Entries: 12 crystals that contain aluminium. Columns: mean nearest-neighbour distance, density and formation energy, as calculated with PBEsol in VASP. The atomic mass column is taken from the formula and was not calculated.

```
crystal            mean nearest-neighbour distance (Å)  density (g/cm³)  formation energy (eV/atom)  mean atomic mass (u)
LaSc5Al2O12 (Cm)                                  1.92              4.4                      −3.419                  30.5
Al3CoNiPt (P4mm)                                  2.50              8.8                      −0.741                  65.6
Ti4AlSiC2 (Pm)                                    2.16              4.3                      −0.652                  33.8
Al8Ru3Os (Immm)                                   2.58              7.2                      −0.636                  59.1
Al8As5P3 (R3m)                                    2.41              3.2                      −0.479                  42.7
EuAl9PdRh (P-6m2)                                 2.58              4.6                      −0.454                  50.3
Al8SbAs3P4 (R3m)                                  2.41              3.2                      −0.428                  42.9
AlGa3As2P2 (Pm)                                   2.38              4.3                      −0.383                  56.0
AlIn4Sb2P3 (Cm)                                   2.54              5.0                      −0.160                  82.3
AlCu9Pt2 (P4/mmm)                                 2.57             11.2                      −0.156                  82.4
Al3GaSb3As (Pm)                                   2.57              4.5                      −0.155                  73.9
AlAg (R-3m)                                       2.77              6.9                      −0.072                  67.4
```

Mean density: 3.8 g/cm³ for the 4 crystals that contain arsenic, 6.5 g/cm³ for the rest. Crystals with a higher density mostly have a higher mean atomic mass. LaSc5Al2O12 and Al8SbAs3P4 run against this: LaSc5Al2O12 has the higher density (4.4 g/cm³ against 3.2 g/cm³), yet its mean atomic mass is lower, 30.5 u against 42.9 u. Volume per atom: 22.4 Å³ for Al8SbAs3P4, 11.5 Å³ for LaSc5Al2O12. This alone explains why Al8SbAs3P4 is the less dense crystal even with heavier atoms, since density is mean atomic mass over volume per atom.